This section reports Young's modulus, bulk modulus and mean nearest-neighbour distance of 9 crystals of space group P-42_1m, computed with PBEsol in the unnamed code.

```json
[
  {"crystal": "IrRuO4", "Young's modulus (GPa)": 275.5, "bulk modulus (GPa)": 292.74, "mean nearest-neighbour distance (Å)": 1.9426},
  {"crystal": "RuWO4", "Young's modulus (GPa)": 292.2, "bulk modulus (GPa)": 290.11, "mean nearest-neighbour distance (Å)": 1.9325},
  {"crystal": "TiVO4", "Young's modulus (GPa)": 271.6, "bulk modulus (GPa)": 234.11, "mean nearest-neighbour distance (Å)": 1.8937},
  {"crystal": "SnSiO4", "Young's modulus (GPa)": 325.5, "bulk modulus (GPa)": 228.37, "mean nearest-neighbour distance (Å)": 1.8330},
  {"crystal": "VSnO4", "Young's modulus (GPa)": 261.5, "bulk modulus (GPa)": 216.42, "mean nearest-neighbour distance (Å)": 1.9380},
  {"crystal": "HfSnO4", "Young's modulus (GPa)": 244.4, "bulk modulus (GPa)": 205.60, "mean nearest-neighbour distance (Å)": 2.0696},
  {"crystal": "GeSnO4", "Young's modulus (GPa)": 269.3, "bulk modulus (GPa)": 205.24, "mean nearest-neighbour distance (Å)": 1.9261},
  {"crystal": "ScAgS2", "Young's modulus (GPa)": 97.2, "bulk modulus (GPa)": 80.28, "mean nearest-neighbour distance (Å)": 2.5197},
  {"crystal": "YAgS2", "Young's modulus (GPa)": 85.5, "bulk modulus (GPa)": 70.84, "mean nearest-neighbour distance (Å)": 2.6033}
]
```

Crystals with a higher Young's modulus tend to have a smaller mean nearest-neighbour distance, though not in every case. A counterexample is IrRuO4 against GeSnO4: its Young's modulus is higher (275.5 GPa against 269.3 GPa), but its mean nearest-neighbour distance of 1.9426 Å is larger than the 1.9261 Å of GeSnO4.

A further exception is RuWO4. Its Young's modulus is higher than that of TiVO4 (292.2 GPa against 271.6 GPa), yet its mean nearest-neighbour distance is larger (1.9325 Å against 1.8937 Å). In this table the mean nearest-neighbour distance is largest for YAgS2 and smallest for SnSiO4, with values of 2.6033 Å and 1.8330 Å.